### Crystals of space group P4/nmm: calculated mean nearest-neighbour distance and net spin moment per atom

Here you find 11 crystals of space group P4/nmm with their mean nearest-neighbour distance and net spin moment per atom, each calculated with PBE in Quantum ESPRESSO. Calculations like these leave open whether every crystal in the list can be made, and some of them exist only on paper.

```
crystal  mean nearest-neighbour distance (Å)  net moment per atom (μB)
CrSbPO                                2.3100                       0.5
CrBiPO                                2.3419                       0.6
LaCrPO                                2.3579                       0.6
MnFeAs                                2.4058                       0.0
MnCuAs                                2.4653                       0.0
CoCu                                  2.4732                       0.8
MnAgAs                                2.5555                       0.0
LaCoSi                                2.5687                       0.1
MnAuAs                                2.5976                       0.0
FeBrCl                                2.7746                       1.3
TiBrCl                                2.7905                       0.7
```

If you sort by mean nearest-neighbour distance, the net spin moments per atom come out with no clear pattern. A similar mean nearest-neighbour distance does not guarantee a similar net spin moment per atom: FeBrCl and TiBrCl have 2.7746 Å and 2.7905 Å, but 1.3 μB and 0.7 μB.